This table holds the work function and mean nearest-neighbour distance for 10 films that contain silicon. None of it is measured: the numbers were computed with LDA, using GPAW.

```
crystal,crystal structure,film,work function (eV),mean nearest-neighbour distance (Å)
SrSi(100),Cmcm,4.7 Å,2.842,2.70
Na2AlTlSi2(100),–,"8 Å, Tl at the surface",3.924,2.70
ZrSiS(100),P4/nmm,10.5 Å,4.654,2.52
TiSi2(010),Fddd,10.2 Å,4.845,2.49
HfTaSi4(100),Pmma,7.2 Å,4.599,2.48
TiSi(010),Pnma,7.2 Å,4.202,2.42
NbNiSi(110),half-Heusler,9.8 Å,4.819,2.35
CoNiSiGe(110),P4mm,6.6 Å,4.960,2.30
Si4GeC(010),Imm2,5.4 Å,4.963,2.12
Si2Ge2SnC(100),Imm2,7.5 Å,4.997,2.06
```

There is a rough trend in the table: a larger work function mostly comes with a smaller mean nearest-neighbour distance. Take ZrSiS(100) (work function 4.654 eV, mean nearest-neighbour distance 2.52 Å) and TiSi(010) (work function 4.202 eV, mean nearest-neighbour distance 2.42 Å). The first has the larger work function, but its mean nearest-neighbour distance is larger, which goes against the trend.